# Table of volume per atom, effective electron mass and effective hole mass for crystals that contain gallium

For 12 crystals that contain gallium, the table reports the volume per atom, effective electron mass and effective hole mass as calculated with SCAN in VASP. The mean atomic mass does not come from the calculations. It follows from the formula.

| crystal | structure | volume per atom (Å³) | electron mass (mₑ) | mean atomic mass (u) | hole mass (mₑ) |
|---|---|---|---|---|---|
| ScGaB2N4 | P-42m | 8.977 | 1.08 | 24 | 1.23 |
| YScGa2N4 | I-4 | 13.653 | 0.54 | 41 | 1.93 |
| Al2GaInS6 | P-3m1 | 19.700 | 0.47 | 43 | 0.41 |
| YGa3InN5 | Imm2 | 11.136 | 0.37 | 48 | 0.54 |
| Al3GaInP5 | R3m | 21.351 | 0.36 | 42 | 0.35 |
| YGa2InN4 | I-4 | 13.858 | 0.21 | 50 | 1.31 |
| GaN | zinc blende | 11.419 | 0.16 | 42 | 0.36 |
| Al3GaSb4 | P-4m2 | 29.216 | 0.15 | 80 | 0.15 |
| AlGa2As2P | P3m1 | 21.885 | 0.08 | 58 | 0.17 |
| Al2Ga2SbAs3 | Cmm2 | 24.309 | 0.08 | 67 | 0.15 |
| AlGaInAs3 | P3m1 | 24.549 | 0.04 | 73 | 0.11 |
| GaAs | zinc blende | 22.737 | 0.04 | 72 | 0.09 |

The effective hole mass and the effective electron mass mostly rise together: a larger effective hole mass usually comes with a larger effective electron mass. Against the trend, the effective electron mass of YGa2InN4 is smaller than that of Al2GaInS6, 0.21 mₑ against 0.47 mₑ, although its effective hole mass is larger, 1.31 mₑ against 0.41 mₑ. Averaged over the 3 crystals that contain yttrium, the effective hole mass is 1.26 mₑ. The remaining crystals average 0.34 mₑ. Of all entries, YScGa2N4 has the largest effective hole mass (1.93 mₑ) and GaAs the smallest effective hole mass (0.09 mₑ).